The table lists density of states near the Fermi level and work function for 9 films that contain silicon, calculated with vdW-DF-cx in SIESTA. These calculations start from structures that had already been relaxed with r2SCAN.

| crystal | crystal structure | film | DOS within 0.2 eV of the Fermi level (states/eV per atom) | work function (eV) |
|---|---|---|---|---|
| PdPtSi(100) | I-4m2 | 12.1 Å | 0.312 | 5.016 |
| Si7C(100) | C2/m | 7.5 Å | 0.336 | 4.771 |
| TiNiSiGe(100) | Pmn2_1 | 7.7 Å | 0.514 | 4.178 |
| TiIrSi2(010) | Pmc2_1 | 13.9 Å | 0.627 | 4.573 |
| ZrNi2Si2(100) | I4/mmm | 11.2 Å | 0.762 | 4.423 |
| NbWSi4(100) | Cmmm | 6.9 Å | 0.808 | 4.119 |
| HfNi2Si(001) | Pmma | 6.0 Å | 0.866 | 3.677 |
| TaWSi(010) | Ima2 | 6.0 Å | 0.869 | 3.847 |
| TiSi(110) | Pnma | 4.7 Å | 0.875 | 4.269 |

There is a tendency for the density of states near the Fermi level to be lower in crystals whose work function is larger. Compare ZrNi2Si2(100) with TiNiSiGe(100). With 4.423 eV, ZrNi2Si2(100) has a larger work function than TiNiSiGe(100) (4.178 eV), and still its density of states near the Fermi level of 0.762 states/eV per atom is higher than that of TiNiSiGe(100), which is 0.514 states/eV per atom. The highest density of states near the Fermi level in the table belongs to TiSi(110), at 0.875 states/eV per atom. At the other end is PdPtSi(100), with 0.312 states/eV per atom.